## Crystals of three elements: band gap and effective hole mass

For 6 crystals of three elements, the table gives band gap and effective hole mass as calculated with optB88-vdW in CP2K.

\begin{tabular}{lrrr}
\hline
crystal & structure & band gap (eV) & hole mass (mₑ) \\
\hline
Mg5ZnO6 & P-6m2 & 2.5 & 2.31 \\
ZnPbSe2 & P3m1 & 0.6 & 0.46 \\
SnPbI4 & R-3m & 2.0 & 0.85 \\
Si3Sn2C5 & P3m1 & 1.3 & 0.55 \\
Nb2Pd3S8 & Pbam & 0.6 & 0.78 \\
W2Se3S & C2/m & 1.0 & 0.89 \\
\hline
\end{tabular}

The effective hole mass mostly rises with the band gap: a larger band gap tends to mean a larger effective hole mass. Exceptions exist. For SnPbI4, the band gap is 2.0 eV and the effective hole mass 0.85 mₑ, for W2Se3S they are 1.0 eV and 0.89 mₑ, so the band gap of SnPbI4 is larger while its effective hole mass is smaller.